# Calculated maximum shift of a host atom, defect formation energy and gap between filled and empty levels for point defects in crystals that contain molybdenum

The table lists maximum shift of a host atom, defect formation energy and gap between filled and empty levels for 8 point defects in crystals that contain molybdenum, calculated with PBE+D3(BJ) in the unnamed plane-wave code.

```
crystal     crystal structure                                       defect  max. shift of a host atom (Å)  defect formation energy (eV)  gap between filled and empty levels (eV)
Mo2Te2SeS                P3m1           Te-on-S antisite, cell of 24 atoms                           0.09                          1.08                                     0.423
W2Mo2TeSe7               P3m1    W vacancy (site 2 of 2), cell of 35 atoms                           0.05                          4.88                                     0.000
Mo4SeS7                  P3m1             H interstitial, cell of 49 atoms                           0.08                          1.56                                     0.000
WMoSe2S2                P-6m2             S interstitial, cell of 25 atoms                           0.97                          2.93                                     0.371
WMoS4                   P-3m1            S-on-W antisite, cell of 48 atoms                           0.06                          5.70                                     0.149
Mo3TeSeS4                  Cm            Te interstitial, cell of 28 atoms                           1.58                          5.00                                     0.428
MoSeS                   P-6m2  Mo vacancy (next to 6 Se), cell of 23 atoms                           0.09                          5.11                                     0.000
W3MoS8                   Pmm2            Li interstitial, cell of 25 atoms                           0.08                         -0.50                                     0.000
```

Maximum shift of a host atom and gap between filled and empty levels tend to rise together. The Mo vacancy in MoSeS is an exception: its maximum shift of a host atom is larger than that of the S-on-W antisite in WMoS4 (0.09 Å against 0.06 Å), yet its gap between filled and empty levels is smaller (0.000 eV against 0.149 eV). Mean gap between filled and empty levels: 0.284 eV for the 3 crystals that contain tellurium, 0.104 eV for the rest. All defects are neutral. Their energies are for atoms exchanged with the pure elements.